## Calculated elastic constant C13, transverse speed of sound and elastic constant C44 of crystals of space group P6_3/mmc

Using PET-OMat-S in UPET, we obtained the elastic constant C13, transverse speed of sound and elastic constant C44 of 7 crystals of space group P6_3/mmc. The table shows them.

| crystal | C13 (GPa) | transverse speed of sound (km/s) | C44 (GPa) |
|---|---|---|---|
| GaInO3 | 116.83 | 3.4 | 87.0 |
| GdCrGe3 | 63.20 | 2.4 | 40.0 |
| ScInCu | 43.36 | 2.4 | 34.7 |
| Nb2Al3Pt | 94.84 | 3.5 | 93.9 |
| Nb2Al3Ni | 91.50 | 4.2 | 106.6 |
| Sc2GaFe3 | 47.98 | 3.1 | 46.3 |
| ScGa3C3 | 55.13 | 4.5 | 98.2 |

Crystals with a higher elastic constant C44 tend to have a higher transverse speed of sound. Compare Nb2Al3Ni with ScGa3C3. The elastic constant C44 of Nb2Al3Ni is higher, at 106.6 GPa against 98.2 GPa. But its transverse speed of sound is lower, at 4.2 km/s against 4.5 km/s.